Electron affinity and band gap of sheets that contain oxygen

Below are 7 sheets that contain oxygen. For each, the table gives electron affinity and band gap as calculated with r2SCAN in VASP. The crystal structures come from an earlier relaxation with r2SCAN+D3(BJ).

| crystal | form | electron affinity (eV) | band gap (eV) |
|---|---|---|---|
| SnO2 | 2 layers | 5.7 | 3.0 |
| PtO2 | 4 layers | 5.6 | 1.7 |
| BiBrO | single layer | 4.7 | 2.9 |
| SnO | 2 layers | 3.5 | 1.2 |
| PbO | 2 layers | 2.1 | 2.8 |
| ZnCdH4O4 | single layer | 1.5 | 2.8 |
| AlClO | 2 layers | 1.3 | 6.9 |

There is no clear link between electron affinity and band gap here. The largest electron affinity is that of SnO2, at 5.7 eV. The smallest electron affinity is that of AlClO, at 1.3 eV.